**Maximum shift of a host atom and defect formation energy in a set of point defects in crystals that contain selenium**

Here we have 7 point defects in crystals that contain selenium, and for each of them the maximum shift of a host atom and defect formation energy as calculated with PBE. The calculations were run in VASP 6.6.1.

| crystal | crystal structure | defect | max. shift of a host atom (Å) | defect formation energy (eV) |
|---|---|---|---|---|
| Mg2Cd4Se3S3 | P-3m1 | Se vacancy (site 2 of 2), cell of 35 atoms | 0.0 | 1.66 |
| Li2Se | Immm | Cu interstitial, +0.5% biaxial strain in the (110) plane, cell of 25 atoms | 0.0 | 2.42 |
| Sn4SeS7 | R3m | Se-on-Sn antisite (next to 6 S), cell of 24 atoms | 0.0 | 2.12 |
| CsFeSe2 | Immm | Cs vacancy, cell of 31 atoms | 0.6 | 2.28 |
| AgSe | zinc blende | Ag-on-Se antisite, cell of 32 atoms | 0.4 | 0.40 |
| Zn2Cd4Se3S3 | P3m1 | Cd vacancy (site 4 of 4), cell of 35 atoms | 0.1 | 3.81 |
| Sc4Te3Se3 | – | Se-on-Te antisite (3-fold site), sheet, cell of 20 atoms | 0.1 | -0.76 |

We see no systematic link between the maximum shift of a host atom and the defect formation energy among these crystals. The defects carry no charge, and the energies assume that atoms are exchanged with the pure elements.